**Calculated band gap and surface energy of films with (11-20) faces that contain antimony**

Here we report calculated band gap and surface energy for 8 films with (11-20) faces that contain antimony. All values come from PBE calculations run in VASP 6.6.1.

<table>
<tr><th>crystal</th><th>crystal structure</th><th>film</th><th>band gap (eV)</th><th>surface energy (J/m²)</th></tr>
<tr><td>InNi4Sb(11-20)</td><td>P-6m2</td><td>4.3 Å</td><td>0.00</td><td>0.954</td></tr>
<tr><td>B2SbP(11-20)</td><td>P3m1</td><td>5.2 Å</td><td>0.00</td><td>0.927</td></tr>
<tr><td>ZnSiSb2(11-20)</td><td>R3m</td><td>6.4 Å</td><td>0.00</td><td>0.344</td></tr>
<tr><td>NaCu4Sb2(11-20)</td><td>R-3m</td><td>4.3 Å</td><td>0.00</td><td>0.646</td></tr>
<tr><td>Al3Ga2SbAs4(11-20)</td><td>R3m</td><td>8.3 Å</td><td>0.98</td><td>0.557</td></tr>
<tr><td>CaZn2Sb2(11-20)</td><td>P-3m1</td><td>4.5 Å</td><td>1.28</td><td>0.388</td></tr>
<tr><td>Al3In2Sb4As(11-20)</td><td>R3m</td><td>4.4 Å</td><td>1.38</td><td>0.343</td></tr>
<tr><td>InAlSb2(11-20)</td><td>P3m1</td><td>4.5 Å</td><td>1.48</td><td>0.333</td></tr>
</table>

Broadly, where the surface energy is higher, the band gap is smaller. One departure concerns Al3Ga2SbAs4(11-20) and ZnSiSb2(11-20). With 0.557 J/m², Al3Ga2SbAs4(11-20) has a higher surface energy than ZnSiSb2(11-20) with 0.344 J/m², but its band gap is larger: 0.98 eV compared with 0.00 eV.